## Calculated formation energy, lattice parameter a and density of crystals of space group P6_222

We calculated the formation energy, lattice parameter a and density of 11 crystals of space group P6_222 with LDA, using GPAW, and collected the results in the table.

```
crystal	formation energy (eV/atom)	a (Å)	density (g/cm³)
WGe2	0.0456	4.76	12.451
WAs2	0.3106	4.67	11.801
WSi2	-0.3616	4.55	10.132
TaSi2	-0.5625	4.74	9.322
Al2W	-0.0222	4.79	8.891
MoSi2	-0.5518	4.55	6.459
SnO2	-1.4811	5.90	3.818
GeO2	-1.7438	5.35	3.556
CO2	-0.9678	4.21	3.093
SiO2	-3.0253	5.07	2.420
TiO2	-3.1825	5.66	2.303
```

WAs2 has the highest formation energy, 0.3106 eV/atom, and TiO2 the lowest, -3.1825 eV/atom. There is a clear tendency in the table. Crystals whose density is higher usually have a formation energy that is higher. Not every pair follows this. For WGe2 and WAs2 the density is 12.451 g/cm³ and 11.801 g/cm³, and the formation energy is 0.0456 eV/atom and 0.3106 eV/atom, so WGe2 has the higher density but the lower formation energy.